### Mean nearest-neighbour distance, minimum direct gap, ionisation energy and energy above the bulk of sheets that contain chlorine

The values of mean nearest-neighbour distance, minimum direct gap, ionisation energy and energy above the bulk below were calculated, not measured. They cover 15 sheets that contain chlorine and were obtained with PBE+D3(BJ) in VASP 6.6.1.

<table>
<tr><th>crystal</th><th>form</th><th>mean nearest-neighbour distance (Å)</th><th>minimum direct gap (eV)</th><th>ionisation energy (eV)</th><th>energy above the bulk (J/m²)</th></tr>
<tr><td>HfCdCl6</td><td>single layer</td><td>2.487</td><td>3.77</td><td>8.0</td><td>0.174</td></tr>
<tr><td>LiBiCl4</td><td>single layer</td><td>2.638</td><td>3.20</td><td>7.5</td><td>0.179</td></tr>
<tr><td>ScCl3</td><td>3 layers</td><td>2.492</td><td>3.82</td><td>8.1</td><td>0.191</td></tr>
<tr><td>Cd3HgBr3Cl5</td><td>single layer</td><td>2.700</td><td>2.70</td><td>7.4</td><td>0.194</td></tr>
<tr><td>ZnCdCl4</td><td>single layer</td><td>2.515</td><td>4.10</td><td>7.8</td><td>0.197</td></tr>
<tr><td>Cd2HgCl6</td><td>2 layers</td><td>2.662</td><td>2.74</td><td>7.7</td><td>0.199</td></tr>
<tr><td>InClO</td><td>single layer</td><td>2.286</td><td>2.85</td><td>7.6</td><td>0.202</td></tr>
<tr><td>ZnCd2Cl6</td><td>2 layers</td><td>2.553</td><td>3.84</td><td>7.9</td><td>0.204</td></tr>
<tr><td>InAgCl4</td><td>2 layers</td><td>2.558</td><td>1.94</td><td>6.6</td><td>0.205</td></tr>
<tr><td>Mg2ZnCl6</td><td>2 layers</td><td>2.482</td><td>5.01</td><td>8.0</td><td>0.208</td></tr>
<tr><td>LiGaCl4</td><td>3 layers</td><td>2.382</td><td>3.32</td><td>7.8</td><td>0.210</td></tr>
<tr><td>ZrHf3N4Cl4</td><td>2 layers</td><td>2.318</td><td>2.40</td><td>6.6</td><td>0.294</td></tr>
<tr><td>BiClO</td><td>single layer</td><td>2.573</td><td>3.48</td><td>7.4</td><td>0.425</td></tr>
<tr><td>Bi4AsTe4Cl</td><td>single layer</td><td>3.023</td><td>0.51</td><td>4.9</td><td>0.460</td></tr>
<tr><td>CdBiClO2</td><td>2 layers</td><td>2.243</td><td>3.06</td><td>7.1</td><td>0.839</td></tr>
</table>

Crystals with a larger minimum direct gap mostly have a higher ionisation energy as well. One exception involves BiClO and Cd2HgCl6. Of the two, BiClO has the larger minimum direct gap, 3.48 eV to 2.74 eV. Its ionisation energy, at 7.4 eV, is lower than the 7.7 eV of Cd2HgCl6. ZnCdCl4 and HfCdCl6 form one more exception. ZnCdCl4 has the larger minimum direct gap of the two, 4.10 eV against 3.77 eV. Its ionisation energy is lower all the same, 7.8 eV against 8.0 eV. For the minimum direct gap, Bi4AsTe4Cl marks the low end of the table and Mg2ZnCl6 the high end. The 3 crystals that contain zinc have a mean minimum direct gap of 4.32 eV. The others average 2.82 eV.